PET-OMAD-S+D3(BJ) calculations in UPET supply the mean nearest-neighbour distance and formation energy for the 10 crystals that contain caesium of this table.

| crystal | mean nearest-neighbour distance (Å) | formation energy (eV/atom) |
|---|---|---|
| Cs2SnPbI6 (Pmc2_1) | 3.2190 | -1.320 |
| Cs2LuAgI6 (Fm-3m) | 3.1323 | -1.426 |
| CsPbIBr2 (Amm2) | 3.1003 | -1.402 |
| Cs2Pb2Br3Cl3 (Fmmm) | 3.0490 | -1.544 |
| Cs2Sn2Br3Cl3 (P4mm) | 2.9785 | -1.515 |
| CsRbSn2Cl6 (P4/mmm) | 2.9353 | -1.544 |
| Cs4Pb4BrCl11 (Pm) | 2.9221 | -1.633 |
| CsPbCl3 (Pnma) | 2.9146 | -1.642 |
| Cs2AgSbCl6 (Fm-3m) | 2.8197 | -1.420 |
| Cs2HfS3 (P2_1/m) | 2.7312 | -1.640 |

In most cases, a crystal with a higher formation energy also has a larger mean nearest-neighbour distance. Compared with Cs2Pb2Br3Cl3, Cs2AgSbCl6 has the higher formation energy (-1.420 eV/atom against -1.544 eV/atom) and still the smaller mean nearest-neighbour distance (2.8197 Å against 3.0490 Å). Cs2SnPbI6 has the largest mean nearest-neighbour distance in the table (3.2190 Å). The smallest belongs to Cs2HfS3 (2.7312 Å).